**Table of crystals that contain molybdenum: formation energy, shear modulus and bulk modulus**

Below, the formation energy, shear modulus and bulk modulus of 7 crystals that contain molybdenum are shown. These values were obtained from PET-OMAD-S calculations in UPET.

```
crystal         formation energy (eV/atom)  shear modulus (GPa)  bulk modulus (GPa)
MoPb2 (P6_222)                      0.6781                 39.3              101.35
Mo6BC3 (Amm2)                       0.0128                115.2              316.88
AlMo3 (Pm-3n)                      -0.2360                133.3              227.31
NbWMo6 (Pmmm)                      -0.0418                 91.3              250.46
WMo2Sn6 (C222)                      0.2034                 69.1              137.55
TiCu6Mo (Pmm2)                      0.0885                 66.2              162.62
Zr2HfMoC4 (Cm)                     -0.7389                155.3              242.23
```

In most cases, a higher shear modulus goes with a lower formation energy. Exceptions may occur. Mo6BC3 is an exception. Its shear modulus is higher than that of NbWMo6 (115.2 GPa against 91.3 GPa). Yet its formation energy, 0.0128 eV/atom, is higher than that of NbWMo6, -0.0418 eV/atom. At the top of the range in shear modulus stands Zr2HfMoC4, with 155.3 GPa. At the bottom stands MoPb2, with 39.3 GPa.